Formation energy, effective electron mass and minimum direct gap for crystals of space group Imma

Below are formation energy, effective electron mass and minimum direct gap for 8 crystals of space group Imma. The values were computed with PBEsol, using VASP.

```
crystal    formation energy (eV/atom)  electron mass (mₑ)  minimum direct gap (eV)
PtSnS4                          −0.45                 0.4                     0.97
MgGaInO4                        −2.08                 0.3                     2.19
LuZr2AlO7                       −3.12                 0.4                     1.07
GaBiO3                          −1.58                 0.3                     1.79
LuYZr2O7                        −3.59                 0.6                     2.50
ScZnGaO4                        −2.41                 0.3                     2.69
LaYHf2O7                        −3.69                 0.7                     3.71
LaAlO3                          −3.45                 0.6                     3.78
```

Formation energy: maximum −0.45 eV/atom (PtSnS4), minimum −3.69 eV/atom (LaYHf2O7). The table shows a tendency toward a smaller effective electron mass in crystals with a higher formation energy. PtSnS4 and ScZnGaO4 depart from this. The formation energy of PtSnS4 is higher (−0.45 eV/atom against −2.41 eV/atom), but its effective electron mass is larger (0.4 mₑ against 0.3 mₑ). Calculations of this kind do not determine which crystals can be made. Some of those listed exist only on paper.